This page collects mean nearest-neighbour distance and band gap for 8 crystals that contain oxygen. All values come from PBE calculations in CP2K 2026.2. Whether all of these crystals can be made remains open, since calculations of this kind do not show it. Some exist only on paper.

\begin{tabular}{lrrr}
\hline
crystal & structure & mean nearest-neighbour distance (Å) & band gap (eV) \\
\hline
LaTaSi2O8 & I-4m2 & 1.7549 & 3.01 \\
TiSnO4 & P-3m1 & 1.8455 & 2.20 \\
TiH2O & P4/mmm & 1.8462 & 0.22 \\
SnO2 & P6\_3/mmc & 1.9351 & 1.11 \\
MnO & P4\_2/mmc & 1.9994 & 0.00 \\
ZnAl2PbO6 & P-6m2 & 2.0329 & 0.00 \\
Hf2NbWO8 & Immm & 2.0340 & 0.00 \\
In2O & Pn-3m & 2.2380 & 0.00 \\
\hline
\end{tabular}

As a rule, where the band gap is larger, the mean nearest-neighbour distance is smaller. One departure is seen for SnO2, whose band gap of 1.11 eV is larger than the 0.22 eV of TiH2O, while its mean nearest-neighbour distance of 1.9351 Å is larger than the 1.8462 Å of TiH2O.